**Band gap and effective hole mass of crystals that contain bismuth**

For 9 crystals that contain bismuth, band gap and effective hole mass were computed. The method was r2SCAN+D4, and the program was VASP. The table shows the results. The structures used here come from a relaxation with PBE+D3(BJ). That step came first. The mean atomic mass is not a calculated result. It follows from the formula.

| crystal | structure | band gap (eV) | hole mass (mₑ) | mean atomic mass (u) |
|---|---|---|---|---|
| Bi5SbTe5Se4 | Cm | 0.32 | 0.141 | 141 |
| Bi2Te2S | R-3m | 0.32 | 0.086 | 141 |
| Bi3SbTe6 | Cm | 0.35 | 0.050 | 151 |
| Bi2Sb2Te3Se3 | Cm | 0.39 | 0.093 | 128 |
| Bi4Se5S | C2/m | 0.40 | 0.149 | 126 |
| Bi2Sb2Te3Se3 | Pm | 0.47 | 0.126 | 128 |
| BiSbTeSe2 | R3m | 0.57 | 0.128 | 123 |
| Bi2Sb6Te6SeS5 | Pm | 0.66 | 0.291 | 108 |
| InBi3Se3S3 | R3m | 0.74 | 0.499 | 107 |

Sorted by effective hole mass, the crystals show a mostly falling mean atomic mass. A crystal with a larger effective hole mass usually has a lower mean atomic mass. Bi5SbTe5Se4 and Bi2Sb2Te3Se3 (Cm) break the trend. The effective hole mass is larger for Bi5SbTe5Se4 (0.141 mₑ) than for Bi2Sb2Te3Se3 (Cm) (0.093 mₑ). The mean atomic mass is higher for Bi5SbTe5Se4 (141 u) than for Bi2Sb2Te3Se3 (Cm) (128 u).

Of the crystals in the table, 4 contain sulfur. Mean effective hole mass of this group: 0.256 mₑ. Mean effective hole mass of the others: 0.108 mₑ. InBi3Se3S3 has the largest effective hole mass in the table, 0.499 mₑ. The smallest effective hole mass belongs to Bi3SbTe6, with 0.050 mₑ.